### Computed density of states near the Fermi level and defect formation energy across point defects in crystals that contain strontium

We ran PBEsol calculations in VASP 6.6.1 for 8 point defects in crystals that contain strontium. The table gives the resulting density of states near the Fermi level and defect formation energy for each of them.

```
crystal    crystal structure                                                               defect  DOS within 0.4 eV of the Fermi level (states/eV per atom)  defect formation energy (eV)
SrNiAgAs2              I-4m2  Ag vacancy, +2% biaxial strain in the (001) plane, cell of 24 atoms                                                      0.469                          −0.5
SrPd2AsP                I4mm                                   As-on-P antisite, cell of 25 atoms                                                      0.410                           0.2
Ba3Sr                  Fm-3m                   Sr-on-Ba antisite (next to 8 Ba), cell of 32 atoms                                                      1.427                          −0.1
SrPtGe3                 I4mm                                         Sr vacancy, cell of 24 atoms                                                      0.355                           3.4
SrAl2Si2               P-3m1                                  Si-on-Al antisite, cell of 30 atoms                                                      0.173                           0.5
Sr5Si2Se              P4/mmm                                  Se-on-Si antisite, cell of 32 atoms                                                      0.541                          −3.5
SrAl4                 I4/mmm                                         Sr vacancy, cell of 24 atoms                                                      0.285                           2.8
SrAg4SbAs                R3m                                  Ag-on-As antisite, cell of 28 atoms                                                      0.251                           1.2
```

There is a general tendency for a higher defect formation energy to come with a lower density of states near the Fermi level, with some exceptions. An exception to this trend shows up with the Sr vacancy in SrPtGe3 and the Si-on-Al antisite in SrAl2Si2. Although the Sr vacancy in SrPtGe3 has the higher defect formation energy of the two (3.4 eV against 0.5 eV), its density of states near the Fermi level is higher, at 0.355 states/eV per atom against 0.173 states/eV per atom. At the top of the range, the density of states near the Fermi level of the Sr-on-Ba antisite in Ba3Sr is highest, at 1.427 states/eV per atom. At the bottom sits the Si-on-Al antisite in SrAl2Si2, with 0.173 states/eV per atom.

The defects are neutral, and their energies refer to atoms exchanged with the pure elements.